# Lattice parameter a and elastic constant C12 of crystals of space group P2_13

Below are the lattice parameter a and elastic constant C12 of 6 crystals of space group P2_13. They were calculated with PBEsol. The program was the unnamed code.

| crystal | a (Å) | C12 (GPa) |
|---|---|---|
| RhSi | 4.67 | 189.9 |
| RuSi | 4.69 | 180.1 |
| CoSi | 4.39 | 158.9 |
| OsPb | 5.31 | 133.6 |
| PtSbAs | 6.22 | 67.0 |
| AuSnSb | 6.64 | 55.0 |

RhSi has the highest elastic constant C12 in the table, at 189.9 GPa. AuSnSb has the lowest, at 55.0 GPa. Crystals with a larger lattice parameter a mostly have a lower elastic constant C12. Compare RhSi with CoSi. The lattice parameter a is larger for RhSi (4.67 Å against 4.39 Å). The elastic constant C12 is higher for RhSi (189.9 GPa against 158.9 GPa). This runs against the tendency. 3 crystals in the table contain silicon. Their mean elastic constant C12 is 176.3 GPa. The mean for the other crystals is 85.2 GPa.